For this part of the report we calculated the density and mean nearest-neighbour distance of 11 crystals of space group Fmmm using rev-vdW-DF2 in CP2K 2026.2, and the results are collected in the table. The mean atomic mass in the table is not a calculated result, since it follows directly from the formula.

| crystal | density (g/cm³) | mean atomic mass (u) | mean nearest-neighbour distance (Å) |
|---|---|---|---|
| TaW2 | 18.5 | 182.88 | 2.7391 |
| NbW2 | 15.4 | 153.53 | 2.7372 |
| TiW2 | 14.4 | 138.52 | 2.7255 |
| AlW2 | 14.0 | 131.55 | 2.6937 |
| WMo2 | 13.1 | 125.25 | 2.7376 |
| TaMo2 | 12.6 | 124.28 | 2.7252 |
| Cs2Pt3Se4 | 7.3 | 129.66 | 2.7846 |
| Cs2PdPt2Se4 | 6.8 | 119.81 | 2.7718 |
| Cs2Pd2PtSe4 | 6.3 | 109.96 | 2.7839 |
| Cs2Pd3Se4 | 5.7 | 100.11 | 2.7809 |
| C | 2.3 | 12.01 | 1.4242 |

Knowing the density of a crystal in this table does not tell us much about its mean nearest-neighbour distance. The largest mean nearest-neighbour distance we found belongs to Cs2Pt3Se4, at 2.7846 Å. The smallest belongs to C, at 1.4242 Å.